Calculated mean nearest-neighbour distance, ionisation energy and band gap for sheets that contain bromine

The 8 sheets that contain bromine in this table are compared by mean nearest-neighbour distance, ionisation energy and band gap. The calculations used PBE+D3(BJ) and were run in GPAW 26.7.0.

```
crystal                        form  mean nearest-neighbour distance (Å)  ionisation energy (eV)  band gap (eV)
NbSe2Br2               single layer                               2.5442                   5.207          1.062
TiPbBr6                single layer                               2.5896                   6.745          1.492
ZrBrN       turned 180°, Br over Br                               2.3860                   6.198          1.558
Bi4BrCl3O4                 2 layers                               2.5777                   7.302          2.497
CdBr2                      3 layers                               2.7943                   7.182          2.967
CaCdBr4                    2 layers                               2.8228                   7.352          3.242
MgZnBr4                single layer                               2.6423                   7.126          3.518
MgBr2                  single layer                               2.6770                   7.328          4.861
```

No crystal in the table exceeds the mean nearest-neighbour distance of CaCdBr4, which is 2.8228 Å, and none falls below that of ZrBrN, which is 2.3860 Å. In most of the table, where the ionisation energy is higher, the mean nearest-neighbour distance is larger as well. Bi4BrCl3O4 and MgZnBr4 run against this tendency. Although the ionisation energy of Bi4BrCl3O4 is higher, 7.302 eV as against 7.126 eV, its mean nearest-neighbour distance (2.5777 Å) is smaller than that of MgZnBr4 (2.6423 Å).